Crystals that contain aluminium: density and mean nearest-neighbour distance

We calculated density and mean nearest-neighbour distance for 7 crystals that contain aluminium with PET-MAD-S 1.6+D3(BJ), running UPET. The values follow. The mean atomic mass is not a calculated result but follows from the formula.

```
crystal,structure,density (g/cm³),mean atomic mass (u),mean nearest-neighbour distance (Å)
AlAgSeS,Cc,4.56,61.5,2.3537
Al2AsP,P3m1,3.10,40.0,2.3893
V2AlBiO8,P-1,5.77,38.8,1.7936
ScAlInN3,Cc,4.83,38.1,1.9670
KAlAgF5,Pmmm,3.81,33.6,2.0232
Sc3Al2GaN6,Cm,3.96,28.5,1.9560
AlBPN,R3m,3.03,20.7,1.7730
```

Of all entries, Al2AsP has the largest mean nearest-neighbour distance (2.3893 Å) and AlBPN the smallest (1.7730 Å). Mean atomic mass and mean nearest-neighbour distance tend to rise together in this table. An exception is V2AlBiO8. Its mean atomic mass, 38.8 u, is higher than that of KAlAgF5, 33.6 u, but its mean nearest-neighbour distance, 1.7936 Å, is smaller than the 2.0232 Å of KAlAgF5.